### Band gap, formation energy, effective electron mass and volume per atom, calculated for crystals of three elements

Below are 10 crystals of three elements with their band gap, formation energy, effective electron mass and volume per atom. All values were calculated with PBEsol using VASP.

```
crystal	structure	band gap (eV)	formation energy (eV/atom)	electron mass (mₑ)	volume per atom (Å³)
AgBO2	P2_1/c	1.059	-1.485	0.53	11.319
Zr3Si3N8	C2	1.511	-1.283	0.65	11.771
LuTaO4	Cmc2_1	3.466	-3.220	1.69	13.007
Li3NbO4	I-42m	5.311	-2.466	2.47	11.311
Li3BiTe3	R3c	1.403	-0.647	0.37	27.284
ScIn3O6	P-3m1	1.152	-2.050	0.24	13.162
Al4SbAs3	P-43m	0.629	-0.327	0.14	24.438
Cd5Te3Se2	Cm	0.449	-0.442	0.05	31.696
Cu2AuI3	P3m1	0.505	-0.188	0.10	28.122
CuBO2	P2_1/c	1.590	-1.573	1.20	11.097
```

Of all the entries, Li3NbO4 has the largest effective electron mass, at 2.47 mₑ. The smallest effective electron mass, 0.05 mₑ, is found for Cd5Te3Se2. The band gap and the effective electron mass broadly move together: crystals with a larger band gap generally have a larger effective electron mass. Li3BiTe3 and AgBO2 run against this: Li3BiTe3 has the larger band gap (1.403 eV against 1.059 eV), yet its effective electron mass is smaller, 0.37 mₑ against 0.53 mₑ. The 5 crystals that contain oxygen have a mean effective electron mass of 1.23 mₑ, against 0.26 mₑ for the others.